## Point defects in crystals that contain zinc: maximum gap near the Fermi level and defect formation energy

We calculated the maximum gap near the Fermi level and defect formation energy of 7 point defects in crystals that contain zinc with HSE06 in VASP, and the table summarizes the results.

| crystal | crystal structure | defect | max. gap near the Fermi level (eV) | defect formation energy (eV) |
|---|---|---|---|---|
| ZnCd4Te4Se | I-4m2 | Cd-on-Te antisite (next to 2 Cd and 2 Zn), cell of 30 atoms | 0.70 | 3.5 |
| Zn3Hg2Se5 | Imm2 | Se interstitial, cell of 31 atoms | 0.86 | 1.8 |
| MgZn6Te2Se5 | R3m | Se vacancy (site 5 of 5), cell of 41 atoms | 1.19 | 4.0 |
| ZnHgS2 | R3m | Zn-on-Hg antisite, cell of 28 atoms | 1.58 | −1.6 |
| Zn7Te4S3 | Imm2 | S vacancy (site 2 of 2), cell of 27 atoms | 1.66 | 3.4 |
| Zn3Cd4SeS6 | R3m | Cd interstitial, cell of 43 atoms | 1.69 | 2.6 |
| ScZn3GaO6 | R3m | O vacancy (site 3 of 6), cell of 32 atoms | 1.81 | 4.5 |

For this set of crystals, the defect formation energy does not follow the maximum gap near the Fermi level in any obvious way. Each defect is neutral, and its energy is taken relative to the pure elements with which atoms are exchanged.